The table below lists the electron affinity, ionisation energy and minimum direct gap of 10 sheets that contain oxygen, calculated with r2SCAN in VASP 6.6.1. All structures used here had first been relaxed with PBE.

| crystal | electron affinity (eV) | ionisation energy (eV) | minimum direct gap (eV) |
|---|---|---|---|
| BaGeO2 | 0.579 | 3.10 | 2.7 |
| SrGeO2 | 0.654 | 3.45 | 3.0 |
| GePbO2 | 2.080 | 4.80 | 3.2 |
| CaMgH4O4 | 0.808 | 5.02 | 4.2 |
| SnO | 2.290 | 5.67 | 3.6 |
| Hg2WO4 | 3.659 | 6.58 | 3.0 |
| CrHg2O4 | 5.822 | 7.87 | 2.0 |
| IO3 | 6.152 | 8.51 | 2.4 |
| BrO3 | 7.240 | 8.53 | 1.3 |
| V2O5 | 7.347 | 9.19 | 2.1 |

In general, the ionisation energy tends to be higher where the electron affinity is larger, though not in every case. For GePbO2 (electron affinity 2.080 eV, ionisation energy 4.80 eV) and CaMgH4O4 (electron affinity 0.808 eV, ionisation energy 5.02 eV), the tendency fails: the larger electron affinity belongs to GePbO2, yet its ionisation energy is lower. Among the 3 crystals that contain germanium, the ionisation energy averages 3.78 eV, while the others average 7.34 eV.